Below are 16 crystals of space group Fm-3m. For each, the table gives volume per atom and density of states near the Fermi level, calculated with PBE in VASP.

| crystal | volume per atom (Å³) | DOS within 0.2 eV of the Fermi level (states/eV per atom) |
|---|---|---|
| Fe8CN | 10.9 | 1.26 |
| Cs2TaBiS6 | 28.7 | 0.80 |
| MgIrPb2O6 | 12.8 | 0.60 |
| NbFe3 | 12.8 | 0.54 |
| BaSrRu2O6 | 12.8 | 0.50 |
| Ca2SbPS6 | 22.3 | 0.47 |
| Sr2ZnReO6 | 12.9 | 0.41 |
| Cs2AgPdF6 | 18.1 | 0.41 |
| Ca2TiMoO6 | 12.1 | 0.33 |
| LiOsPb2O6 | 12.7 | 0.33 |
| LiOsSn2O6 | 12.3 | 0.31 |
| LiOsGe2O6 | 11.5 | 0.31 |
| LiOsSi2O6 | 11.2 | 0.30 |
| Sr2NbAgO6 | 13.8 | 0.27 |
| Y2MnFeO6 | 11.1 | 0.27 |
| TaAuPb2O6 | 14.3 | 0.26 |

Compare the two ends. Fe8CN shows the highest density of states near the Fermi level, 1.26 states/eV per atom. TaAuPb2O6 shows the lowest density of states near the Fermi level, 0.26 states/eV per atom. In this table, density of states near the Fermi level and volume per atom show no clear relation. Group the crystals by whether they contain oxygen. There are 11 that do, with a mean density of states near the Fermi level of 0.35 states/eV per atom. The others have a mean of 0.70 states/eV per atom.